Calculations with PBE, run in Quantum ESPRESSO 7.5, provide the density of states near the Fermi level and Fermi velocity of the 10 crystals of two elements listed below. The underlying structures are those obtained from an earlier relaxation with r2SCAN. The mean atomic mass is not a result of the calculations but follows directly from the chemical formula.

<table>
<tr><th>crystal</th><th>structure</th><th>DOS within 0.2 eV of the Fermi level (states/eV per atom)</th><th>mean Fermi velocity (×10⁵ m/s)</th><th>mean atomic mass (u)</th></tr>
<tr><td>GeSn</td><td>R-3m</td><td>0.174</td><td>5.21</td><td>95.7</td></tr>
<tr><td>Pt3Sn</td><td>Cu3Au type</td><td>0.297</td><td>3.09</td><td>176.0</td></tr>
<tr><td>NbGe2</td><td>I4/mmm</td><td>0.312</td><td>6.93</td><td>79.4</td></tr>
<tr><td>VN</td><td>rock salt</td><td>0.832</td><td>4.35</td><td>32.5</td></tr>
<tr><td>AgPt3</td><td>Cu3Au type</td><td>0.940</td><td>4.19</td><td>173.3</td></tr>
<tr><td>TaAs</td><td>wurtzite</td><td>1.170</td><td>3.66</td><td>127.9</td></tr>
<tr><td>ZrTl</td><td>P4/nmm</td><td>1.190</td><td>3.07</td><td>147.8</td></tr>
<tr><td>Ru3W</td><td>R-3m</td><td>1.492</td><td>3.15</td><td>121.8</td></tr>
<tr><td>TiW</td><td>R-3m</td><td>1.497</td><td>3.74</td><td>115.9</td></tr>
<tr><td>TiW</td><td>CsCl type</td><td>1.671</td><td>4.46</td><td>115.9</td></tr>
</table>

The Fermi velocity is highest for NbGe2, with 6.93 ×10⁵ m/s, and lowest for ZrTl, with 3.07 ×10⁵ m/s. As a rule, those crystals whose Fermi velocity is higher have a mean atomic mass that is lower. An exception is AgPt3 compared with Ru3W. Its Fermi velocity is higher: 4.19 ×10⁵ m/s versus 3.15 ×10⁵ m/s. Its mean atomic mass is higher: 173.3 u versus 121.8 u.